## Crystals that contain sulfur: band gaps

Band gaps were calculated for 12 crystals that contain sulfur with PBE+D2 in Quantum ESPRESSO 7.5 and are collected below. Crystal structures were relaxed with PBE+D3(BJ) before these calculations. Mean atomic mass is not a calculated result. It follows from the formula.

```
crystal            band gap (eV)  mean atomic mass (u)
Mo2Te2SeS (P3m1)            0.18                    93
GaIn3Se3S (P3m1)            0.47                    85
In2SeS (P2_1/m)             0.66                    85
MoSeS (R3m)                 0.67                    69
NbMoSe2S2 (P-6m2)           0.00                    68
Ga4Se3S (P3m1)              0.93                    68
Mo4Se3S5 (Cm)               0.69                    65
MoS2 (R3m)                  0.76                    53
NbMo3S8 (P-6m2)             0.00                    53
NbS2 (CdI2 type)            0.00                    52
ZrS2 (P6_3/mmc)             0.00                    52
SiS2 (Ibam)                 2.61                    31
```

Band gap versus mean atomic mass: no discernible pattern. 3 crystals contain niobium. Their mean band gap is 0.00 eV, against 0.77 eV for the rest. Whether every crystal listed here can be synthesized is not settled by calculations of this kind, and some are known only on paper.